Below are 6 crystals of space group C2/m. Their shear modulus, maximum zone-centre phonon frequency without LO shift and volume per atom come from calculations with SevenNet-l3i5, run in SevenNet.

| crystal | shear modulus (GPa) | max. phonon at Γ, no LO shift (cm⁻¹) | volume per atom (Å³) |
|---|---|---|---|
| NiPdTe4 | 16 | 198.45 | 24.22 |
| Ti3Sn2Sb2 | 21 | 233.72 | 22.53 |
| Ta2Br | 20 | 159.80 | 19.59 |
| CrCo2Se4 | 40 | 259.66 | 17.46 |
| LuYNi4Si4 | 58 | 408.77 | 14.76 |
| Sc5In2N7 | 110 | 618.81 | 11.98 |

- Most crystals with a higher maximum zone-centre phonon frequency without LO shift also have a higher shear modulus. This is a tendency, not a strict rule.
- The tendency does not hold everywhere. Take NiPdTe4 and Ta2Br. The maximum zone-centre phonon frequency without LO shift of NiPdTe4 is 198.45 cm⁻¹ and that of Ta2Br is 159.80 cm⁻¹, so NiPdTe4 has the higher maximum zone-centre phonon frequency without LO shift. Even so, the shear modulus of NiPdTe4 is lower than that of Ta2Br, 16 GPa compared with 20 GPa.
- The highest maximum zone-centre phonon frequency without LO shift in this set belongs to Sc5In2N7, and the lowest maximum zone-centre phonon frequency without LO shift belongs to Ta2Br. Their values are 618.81 cm⁻¹ and 159.80 cm⁻¹.